This memo covers 15 crystals that contain aluminium. Their shear modulus, elastic constant C11 and Poisson's ratio come from PBEsol calculations run in SIESTA 5.4.2 and are given in the table that follows.

```
crystal       structure  shear modulus (GPa)  C11 (GPa)  Poisson's ratio
AlN         zinc blende                  117      282.6            0.254
TiAlCoCu           P4mm                   71      227.8            0.310
AlB2As3            P3m1                   74      208.0            0.215
TiAlCu2         Heusler                   66      188.8            0.309
Al3Ag            I4/mmm                   28      156.9            0.360
AlP                R-3m                   41      138.1            0.273
Li2AlGaGe2          R3m                   49      125.5            0.170
AlInAs2           P-4m2                   32      115.1            0.284
AlGa2SbAs2         P3m1                   35      114.4            0.260
La3AlC            Pm-3m                   36      109.2            0.249
Li2AlPd           F-43m                   33       91.0            0.297
Lu2MgAl         Heusler                   38       81.6            0.242
NaMg2AlSe4        I-42m                   11       66.1            0.365
Mg2AlAuTe4        I-42m                   13       54.4            0.363
AlPS4               I-4                   18       49.2            0.233
```

The highest shear modulus in the table belongs to AlN, and the lowest shear modulus belongs to NaMg2AlSe4. Sorting by shear modulus and by elastic constant C11 gives broadly similar orders, since crystals with a higher shear modulus tend to have a higher elastic constant C11. Lu2MgAl and Al3Ag go against this tendency. The shear modulus of Lu2MgAl (38 GPa) is higher than that of Al3Ag (28 GPa), yet its elastic constant C11 (81.6 GPa) is lower than the elastic constant C11 of Al3Ag (156.9 GPa). Averaged over the 3 crystals that contain magnesium, the shear modulus is 21 GPa, compared with 50 GPa for the remaining crystals.